For 11 crystals that contain oxygen, I calculated the maximum zone-centre phonon frequency without LO shift, density and minimum optical phonon frequency with AM05, using SIESTA. The values are collected below.

<table>
<tr><th>crystal</th><th>max. phonon at Γ, no LO shift (cm⁻¹)</th><th>density (g/cm³)</th><th>min. optical phonon at Γ (cm⁻¹)</th></tr>
<tr><td>TiSiO4 (F-43m)</td><td>1062</td><td>1.9</td><td>−46.08</td></tr>
<tr><td>Li2CO3 (P6_3/mcm)</td><td>1426</td><td>2.5</td><td>141.24</td></tr>
<tr><td>MgV2O6 (C2/m)</td><td>998</td><td>3.2</td><td>112.38</td></tr>
<tr><td>Na2MoO4 (spinel)</td><td>892</td><td>3.5</td><td>112.20</td></tr>
<tr><td>MgZnO2 (R3m)</td><td>548</td><td>4.2</td><td>106.64</td></tr>
<tr><td>Ba2CuClO2 (R-3m)</td><td>642</td><td>4.5</td><td>44.68</td></tr>
<tr><td>MgZn3O4 (P3m1)</td><td>595</td><td>4.9</td><td>69.61</td></tr>
<tr><td>TiSnO3 (P4mm)</td><td>768</td><td>5.4</td><td>86.46</td></tr>
<tr><td>Ga2SeO2 (I4/mmm)</td><td>643</td><td>6.2</td><td>−99.47</td></tr>
<tr><td>MgBi2O6 (C2/m)</td><td>593</td><td>7.0</td><td>−72.83</td></tr>
<tr><td>NaBiO2 (C2/c)</td><td>368</td><td>7.2</td><td>81.83</td></tr>
</table>

- On the whole, the maximum zone-centre phonon frequency without LO shift runs against the density: where the density is higher, the maximum zone-centre phonon frequency without LO shift is usually lower.
- Compare Ga2SeO2 with MgZnO2. The density is 6.2 g/cm³ for Ga2SeO2 and 4.2 g/cm³ for MgZnO2, so it is higher for Ga2SeO2, yet the maximum zone-centre phonon frequency without LO shift of Ga2SeO2, 643 cm⁻¹, is higher than the 548 cm⁻¹ of MgZnO2.
- The highest density in the table belongs to NaBiO2 (7.2 g/cm³), and the lowest to TiSiO4 (1.9 g/cm³).

As is conventional, the table reports imaginary frequencies with a negative sign. A structure showing one or more of them is not stable in the form considered.